## The defect formation energy and maximum shift of a host atom of point defects in crystals that contain germanium

This table gives calculated values of the defect formation energy and maximum shift of a host atom for 8 point defects in crystals that contain germanium, with every calculation done in the unnamed code at the r2SCAN level.

```
crystal    crystal structure                                                      defect  defect formation energy (eV)  max. shift of a host atom (Å)
Ge2Sn                   P3m1                            F interstitial, cell of 25 atoms                          -2.1                          0.034
Pt8Si5Ge3                 Pm           Ge-on-Si antisite (site 2 of 4), cell of 32 atoms                           0.4                          0.102
GePb4C3                P-4m2                  Pb vacancy (next to 4 C), cell of 31 atoms                           4.0                          0.110
Ca2Ge           antifluorite                           Ca interstitial, cell of 49 atoms                           2.0                          0.175
W4Si5Ge3                Amm2  Si-on-W antisite (next to 2 Ge and 8 Si), cell of 24 atoms                           4.8                          0.205
Ge7Sn                   Amm2                  Ge vacancy (site 5 of 5), cell of 31 atoms                           2.9                          0.253
Zr5TaGe4                P4/m                           Ge interstitial, cell of 31 atoms                           0.3                          0.521
Si4GeC                  P3m1                                 C vacancy, cell of 23 atoms                          -0.7                          1.342
```

In this table, the maximum shift of a host atom and the defect formation energy do not seem to be related in any clear way. The defect formation energy ranges from -2.1 eV for the F interstitial in Ge2Sn, which has the lowest defect formation energy, up to 4.8 eV for the Si-on-W antisite in W4Si5Ge3, which has the highest defect formation energy.

It is assumed that the defects are neutral, and the energies correspond to exchanging atoms with the pure elements.